## Crystals that contain oxygen compared by band gap, density and mean nearest-neighbour distance

For 19 crystals that contain oxygen, the band gap, density and mean nearest-neighbour distance were calculated with r2SCAN+D3(BJ)-ATM, using the unnamed code, and the results are collected in the following table. It should be kept in mind that the mean atomic mass is determined by the formula, not by the calculations.

| crystal | mean atomic mass (u) | band gap (eV) | density (g/cm³) | mean nearest-neighbour distance (Å) |
|---|---|---|---|---|
| H5C9SClO (P-1) | 12 | 1.4 | 1.7 | 1.266 |
| SiO2 (P1) | 20 | 6.6 | 2.0 | 1.611 |
| H5SeC9ClO (P-1) | 14 | 1.3 | 2.1 | 1.275 |
| GeO2 (I-42d) | 35 | 4.6 | 3.7 | 1.744 |
| SrCaO2 (P4/mmm) | 40 | 3.9 | 4.3 | 2.489 |
| ZrSiO4 (P2/c) | 31 | 4.0 | 4.6 | 1.807 |
| Mg2Zn2SiSnO8 (Imm2) | 32 | 2.7 | 5.2 | 1.867 |
| Si3SnO8 (Immm) | 28 | 4.6 | 5.2 | 1.795 |
| TiZnO3 (R-3) | 32 | 3.5 | 5.2 | 1.898 |
| YScNb2O8 (P2) | 37 | 4.0 | 5.2 | 1.950 |
| ScIn2Cu3O6 (C2/m) | 47 | 1.4 | 5.8 | 1.907 |
| BaZrO3 (cubic perovskite) | 55 | 3.7 | 6.2 | 2.272 |
| BiVO4 (I4_1/amd) | 54 | 2.8 | 6.3 | 1.823 |
| InBrO (Fddd) | 70 | 0.0 | 6.5 | 2.331 |
| HfTiO4 (I4_1md) | 48 | 2.8 | 7.0 | 1.967 |
| Sr2CaHf3O9 (P4/mmm) | 60 | 4.4 | 7.2 | 2.214 |
| Ag2O (Pn-3m) | 77 | 0.3 | 7.2 | 2.052 |
| ZrHfO4 (Pc) | 56 | 4.5 | 8.2 | 2.062 |
| YbO (rock salt) | 95 | 0.0 | 11.7 | 2.378 |

The mean nearest-neighbour distance is largest for SrCaO2, at 2.489 Å, and smallest for H5C9SClO, at 1.266 Å. Crystals with a larger mean nearest-neighbour distance tend, on the whole, to have a higher mean atomic mass as well. One departure concerns SrCaO2 and Ag2O. With a mean nearest-neighbour distance of 2.489 Å, SrCaO2 exceeds Ag2O (2.052 Å), while its mean atomic mass, at 40 u, is lower than that of Ag2O, at 77 u.